## Calculated minimum direct gap, ionisation energy and electron affinity for single layers

We report the minimum direct gap, ionisation energy and electron affinity of 14 single layers. All values were computed with r2SCAN+D4 in VASP. All structures had been relaxed with PBE+D3(BJ) before these calculations.

\begin{tabular}{lrrr}
\hline
crystal & minimum direct gap (eV) & ionisation energy (eV) & electron affinity (eV) \\
\hline
MgCl2 & 7.0 & 8.6 & 1.601 \\
AlOF & 6.7 & 8.4 & 1.700 \\
CaHBr & 4.8 & 7.2 & 2.407 \\
MgAl2S4 & 3.0 & 5.6 & 2.998 \\
GaSe & 2.6 & 6.1 & 3.582 \\
CdBr2 & 3.9 & 7.6 & 3.667 \\
GaTe & 2.4 & 5.6 & 3.738 \\
Al2SeS & 3.1 & 6.3 & 3.922 \\
InSe & 2.2 & 6.3 & 4.197 \\
InS & 2.4 & 6.7 & 4.354 \\
BiSb3Te3Se3 & 0.8 & 5.2 & 4.654 \\
Bi4Te3S3 & 1.0 & 5.7 & 4.940 \\
Sb2S3 & 1.2 & 6.0 & 4.989 \\
LiIO4 & 3.5 & 8.9 & 5.825 \\
\hline
\end{tabular}

The ionisation energy reaches its maximum of 8.9 eV for LiIO4. Its minimum, 5.2 eV, belongs to BiSb3Te3Se3. A higher ionisation energy usually goes with a larger minimum direct gap in this set. InSe and MgAl2S4 run against this trend. InSe has the higher ionisation energy (6.3 eV against 5.6 eV). Yet its minimum direct gap is smaller (2.2 eV against 3.0 eV).